The table below covers 8 films with (010) faces that contain silicon and gives the mean nearest-neighbour distance and surface energy of each. MACE-MPA-0 calculations in MACE supply every value.

```
crystal,crystal structure,film,mean nearest-neighbour distance (Å),surface energy (J/m²)
CoNiSi2(010),Pmc2_1,17.3 Å,2.2685,2.96
HfCoNiSi2(010),C2/m,5.5 Å,2.3370,2.22
W2Si3Ge(010),Amm2,6.9 Å,2.5745,1.74
Pt2SiGe(010),Pmc2_1,18.0 Å,2.4166,1.54
TiSiGe(010),C2/c,8.4 Å,2.5886,1.45
PdPtSi2(010),P2_1/m,3.6 Å,2.4115,1.11
SrZn2Si2(010),Imm2,6.6 Å,2.6592,0.64
Ba3Al2Si2(010),Immm,12.5 Å,2.9165,0.63
```

The table's largest mean nearest-neighbour distance belongs to Ba3Al2Si2(010) (2.9165 Å), its smallest to CoNiSi2(010) (2.2685 Å). Crystals with a higher surface energy mostly have a smaller mean nearest-neighbour distance. Compare W2Si3Ge(010) with PdPtSi2(010): W2Si3Ge(010) has a higher surface energy (1.74 J/m² against 1.11 J/m²), and still its mean nearest-neighbour distance is larger (2.5745 Å against 2.4115 Å).